**Calculated effective electron masses of crystals of space group R3m**

The 7 crystals of space group R3m in the table are listed with their effective electron masses. These were obtained from calculations with PBE in SIESTA. Before these calculations, the structures were relaxed with PBEsol. Unlike the other columns, the mean atomic mass is fixed by the chemical formula.

\begin{tabular}{lrr}
\hline
crystal & electron mass (mₑ) & mean atomic mass (u) \\
\hline
Zn2In2CdO6 & 0.12 & 51.7 \\
Zn2Ga2CdO6 & 0.15 & 43.5 \\
ZnSiN2 & 0.23 & 30.4 \\
Zn2Al2CdO6 & 0.30 & 35.7 \\
SiC & 0.51 & 20.0 \\
Mg3PbS4 & 0.78 & 51.0 \\
Zn3Pb2SeS4 & 0.87 & 81.8 \\
\hline
\end{tabular}

In the table, Zn3Pb2SeS4 has the largest effective electron mass, at 0.87 mₑ, and Zn2In2CdO6 has the smallest effective electron mass, at 0.12 mₑ. The mean atomic mass does not follow the effective electron mass in any evident way in this table.

Along Zn2Al2CdO6 0.30 mₑ, Zn2Ga2CdO6 0.15 mₑ, Zn2In2CdO6 0.12 mₑ, the effective electron mass drops at each step as one element is replaced by the next in its group. Mean effective electron mass: 0.19 mₑ for the 3 crystals that contain cadmium, 0.60 mₑ for the rest.